## A table of sheets that contain lead with their effective electron mass, band gap and mean nearest-neighbour distance

For 11 sheets that contain lead, the effective electron mass, band gap and mean nearest-neighbour distance given below were calculated with PBEsol using VASP.

| crystal | electron mass (mₑ) | band gap (eV) | mean nearest-neighbour distance (Å) |
|---|---|---|---|
| Zn3Si2PbCl18 | 1.89 | 1.5 | 2.31 |
| PbIF | 0.29 | 2.3 | 2.80 |
| PbIBr | 0.29 | 2.6 | 3.09 |
| Pb3SO6 | 0.58 | 2.7 | 1.89 |
| PbSb2Te4 | 0.09 | 0.7 | 3.06 |
| Pb8TeSe3S4 | 0.14 | 1.2 | 2.75 |
| PbBi2Te4 | 0.09 | 1.0 | 3.11 |
| Pb8Te3SeS4 | 0.19 | 1.1 | 2.78 |
| CdPb3O4 | 0.68 | 2.2 | 2.23 |
| ZnPbCl6 | 1.43 | 1.8 | 2.46 |
| Pb4TeSeS2 | 0.16 | 1.1 | 2.77 |

The band gap ranges from 0.7 eV for PbSb2Te4 to 2.7 eV for Pb3SO6. Comparing any two crystals, the one with the larger effective electron mass usually has the larger band gap too. Zn3Si2PbCl18 and PbIBr go against this tendency: Zn3Si2PbCl18 has the larger effective electron mass (1.89 mₑ against 0.29 mₑ), yet its band gap, 1.5 eV, is smaller than that of PbIBr, 2.6 eV. The 5 crystals that contain tellurium have a mean band gap of 1.0 eV, the others one of 2.2 eV.